**Computed Fermi velocity and volume per atom of selected crystals of three elements**

The table lists the Fermi velocity and volume per atom of 9 crystals of three elements, as calculated at the PBE level with GPAW.

| crystal | structure | mean Fermi velocity (×10⁵ m/s) | volume per atom (Å³) |
|---|---|---|---|
| CdPtAs2 | R3m | 5.9 | 25.102 |
| MnCrTe2 | R3m | 3.5 | 31.184 |
| CaZrAs2 | R-3m | 5.8 | 23.191 |
| TiNbN2 | P3m1 | 2.8 | 12.681 |
| TiNbAl2 | Pmmm | 3.8 | 16.493 |
| CdSnAs2 | R-3m | 7.4 | 23.388 |
| LuCoC2 | Amm2 | 2.5 | 11.500 |
| CrCuSe2 | R-3m | 4.1 | 17.864 |
| NaLiO2 | P4/mmm | 1.1 | 11.582 |

A larger volume per atom is, in most cases, accompanied by a higher Fermi velocity. MnCrTe2 goes against this: its volume per atom is larger than that of CaZrAs2 (31.184 Å³ against 23.191 Å³), yet its Fermi velocity is lower (3.5 ×10⁵ m/s against 5.8 ×10⁵ m/s). For the 3 entries that contain arsenic, the volume per atom averages 23.894 Å³. The remaining entries average 16.884 Å³. The largest volume per atom in the table is found for MnCrTe2 (31.184 Å³), and the smallest for LuCoC2 (11.500 Å³).